**Fermi velocity, lattice parameter c and volume per atom for a set of crystals with the hcp structure**

This section reports Fermi velocity, lattice parameter c and volume per atom of 6 crystals with the hcp structure, computed with PBE+D3(BJ) in VASP 6.6.1.

```
crystal  mean Fermi velocity (×10⁵ m/s)  c (Å)  volume per atom (Å³)
Bi                                 11.5   5.91                30.206
Sn                                 12.6   5.36                26.523
Cd                                 11.7   5.31                21.251
Mg                                  9.2   5.04                21.629
Li                                  7.6   4.81                18.174
Al                                 14.8   4.70                15.921
```

The highest Fermi velocity in the table belongs to Al (14.8 ×10⁵ m/s), the lowest to Li (7.6 ×10⁵ m/s). No clear dependence of the volume per atom on the Fermi velocity can be read from the table. Bi and Cd have nearly the same Fermi velocity (11.5 ×10⁵ m/s and 11.7 ×10⁵ m/s) but clearly different volumes per atom (30.206 Å³ and 21.251 Å³).